What follows is a table of lattice parameter a, density and lattice parameter b for 6 crystals of space group Imma that contain manganese, computed with PBEsol in Quantum ESPRESSO 7.5. Unlike the other columns, the mean atomic mass is simply worked out from the formula and is not a computed result.

```
crystal   mean atomic mass (u)   a (Å)  density (g/cm³)  b (Å)
LiMnRhO4                    33  5.7152            5.351   6.07
MnFeNiO4                    33  5.8237            5.622   5.82
MnCdGeO4                    43  6.0199            6.048   6.15
ZrVMn                       66  5.0011            7.348   5.11
HfVMn                       95  4.9710           10.798   5.06
MnCoNiPt                    92  5.2153           12.571   7.26
```

As a rough guide, the crystals whose lattice parameter a is larger are mostly the ones whose mean atomic mass is lower. Compare MnCdGeO4 with LiMnRhO4: the lattice parameter a is 6.0199 Å for MnCdGeO4 and 5.7152 Å for LiMnRhO4, so MnCdGeO4 has the larger lattice parameter a. Even so, its mean atomic mass of 43 u is higher than the 33 u of LiMnRhO4. The 3 crystals that contain oxygen have a mean lattice parameter a of 5.8529 Å, the others one of 5.0625 Å.